**Point defects in crystals that contain tungsten, calculated density of states near the Fermi level, maximum atomic spin moment and substitution energy**

For 12 point defects in crystals that contain tungsten, density of states near the Fermi level, maximum atomic spin moment and substitution energy were calculated with PBE+D3(BJ) using GPAW 26.7.0. The results are tabulated below.

```
crystal,crystal structure,defect,DOS within 0.4 eV of the Fermi level (states/eV per atom),max. spin moment of an atom (μB),substitution energy (eV)
VW2MoS8,Pmm2,"Nb-doped, cell of 24 atoms",0.31,0.1,-0.551
TiWTe2S2,P-6m2,"As-doped, cell of 24 atoms",0.46,0.1,0.213
VWTe2S2,P-6m2,"Br-doped, cell of 24 atoms",0.39,0.3,-0.972
WSnSe4,P-6m2,"V-doped, cell of 24 atoms",0.32,0.5,-1.932
VWSe2S2,P-6m2,"P-doped, cell of 24 atoms",0.37,0.5,1.340
NbWS4,P-6m2,"V-doped, cell of 24 atoms",0.34,0.7,0.547
VWS4,P-6m2,"Ta-doped, cell of 24 atoms",0.39,0.7,-0.515
ZrWS4,P-6m2,"V-doped, cell of 24 atoms",0.25,0.8,1.247
TaReW2Se8,Pmm2,"Cr-doped, cell of 24 atoms",0.36,1.0,0.261
NbW2MoS8,P-6m2,"Fe-doped, cell of 36 atoms",0.32,1.2,2.745
TaWS4,P-6m2,"Cr-doped, +1% biaxial strain in the (0001) plane, cell of 24 atoms",0.27,1.3,1.224
NbWSe2S2,P3m1,"Fe-doped, cell of 24 atoms",0.50,1.5,1.369
```

The 3 crystals that contain niobium have a mean maximum atomic spin moment of 1.1 μB, the others one of 0.6 μB. A higher substitution energy generally goes with a larger maximum atomic spin moment in this set. P-doped VWSe2S2 departs from this. Its substitution energy is higher than that of Cr-doped TaReW2Se8 (1.340 eV against 0.261 eV), yet its maximum atomic spin moment is smaller (0.5 μB against 1.0 μB). The tendency also fails for As-doped TiWTe2S2 and V-doped WSnSe4. With substitution energy values of 0.213 eV and -1.932 eV, As-doped TiWTe2S2 has the higher substitution energy, yet its maximum atomic spin moment, 0.1 μB, is smaller than that of V-doped WSnSe4, 0.5 μB. Only neutral defects are considered. Atoms are exchanged with the pure elements.